This table gives lattice parameter c and lattice parameter b for 6 crystals of space group Fmm2 that contain boron. The values are not measured. They were calculated with SevenNet-l3i5, using SevenNet 0.13.0.

```
crystal    c (Å)  b (Å)
TiVMn2B2    7.11  7.576
FePd3B2     7.61  7.540
FeCoNi2B2   7.05  7.180
FeNi3B2     7.08  7.089
FeCo3B2     7.02  7.048
CoNi3B2     7.02  7.025
```

- In general, the lattice parameter b is larger where the lattice parameter c is larger, although there are exceptions.
- FePd3B2 and TiVMn2B2 do not follow this tendency. FePd3B2 has the larger lattice parameter c (7.61 Å against 7.11 Å), but its lattice parameter b is smaller (7.540 Å against 7.576 Å).
- The 3 crystals that contain cobalt have a mean lattice parameter c of 7.03 Å. The mean for the other crystals is 7.27 Å.